Calculated minimum optical phonon frequency, maximum zone-centre phonon frequency without LO shift and formation energy for crystals that contain sodium

The values in the table were obtained from MACE-MPA-0 calculations in MACE and cover the minimum optical phonon frequency, maximum zone-centre phonon frequency without LO shift and formation energy of 8 crystals that contain sodium.

| crystal | structure | min. optical phonon at Γ (cm⁻¹) | max. phonon at Γ, no LO shift (cm⁻¹) | formation energy (eV/atom) |
|---|---|---|---|---|
| NaScHfTiO6 | F-43m | -330.38 | 911 | -2.88 |
| NaNbSnBiO6 | F-43m | -206.15 | 801 | -1.73 |
| Na2TaBiO6 | P4/mmm | -122.84 | 783 | -1.96 |
| Cs2Na2Sb2O5 | Cm | 34.78 | 678 | -1.59 |
| NaBiO3 | R3c | 112.50 | 648 | -1.25 |
| NaLiBi2O6 | Cmmm | -198.12 | 598 | -1.21 |
| Na2Ga | I4/mcm | 68.20 | 157 | -0.05 |
| NaAg4Br5 | C2/m | 31.61 | 143 | -0.70 |

In this set, the formation energy was highest for Na2Ga, with -0.05 eV/atom, and lowest for NaScHfTiO6, with -2.88 eV/atom. On the whole, the formation energy was lower where the maximum zone-centre phonon frequency without LO shift was higher, although the tendency was not strict. Against this tendency, NaNbSnBiO6 had a higher maximum zone-centre phonon frequency without LO shift than Na2TaBiO6 (801 cm⁻¹ against 783 cm⁻¹) but a formation energy that was higher (-1.73 eV/atom against -1.96 eV/atom). A negative number in the phonon table denoted an imaginary frequency. We read each such case as a sign that the structure was unstable in this form. These calculations did not show whether all of these crystals can be made, and some of them exist only on paper.